Below are the mean nearest-neighbour distance and surface energy for 14 films that contain gallium, calculated with PET-OMat-S as implemented in UPET 0.3.1.

```
crystal             crystal structure    film  mean nearest-neighbour distance (Å)  surface energy (J/m²)
Al4GaCo5(101)                  P4/mmm  11.1 Å                               2.4307                    2.5
Nb3Ga2(100)                    P4/mbm   3.5 Å                               2.7157                    2.3
Al2GaInN4(100)                    I-4   4.6 Å                               1.8216                    2.0
GaRu2P(100)                      P2_1  14.1 Å                               2.3501                    1.9
ScGaInN3(11-20)                  P3m1   4.8 Å                               2.0625                    1.8
AlGaInN3(11-20)                  P3m1   8.2 Å                               1.9226                    1.4
Al3GaInP5(11-20)                  R3m   5.9 Å                               2.3727                    0.8
Ga3AlAs4(010)                      Cm   6.1 Å                               2.4641                    0.6
Ga2InAs2P(11-20)                 P3m1   6.2 Å                               2.4664                    0.5
BaGa2As2(010)                  P2_1/c   5.1 Å                               2.5878                    0.5
Ga2S3(010)                         Cc   9.8 Å                               2.2465                    0.4
Ga2In3As3P2(11-20)                R3m   4.1 Å                               2.4562                    0.4
Ga2PN(11-20)                     P3m1   3.5 Å                               1.9616                    0.2
GaTlTeSe(100)                  P4/mbm  12.7 Å                               2.7264                    0.1
```

The mean nearest-neighbour distance spans from 1.8216 Å for Al2GaInN4(100) up to 2.7264 Å for GaTlTeSe(100). The surface energy does not follow the mean nearest-neighbour distance in any clear way in this set. Despite a very similar mean nearest-neighbour distance, 2.4307 Å and 2.4641 Å, the surface energy of Al4GaCo5(101) (2.5 J/m²) is clearly different from that of Ga3AlAs4(010) (0.6 J/m²).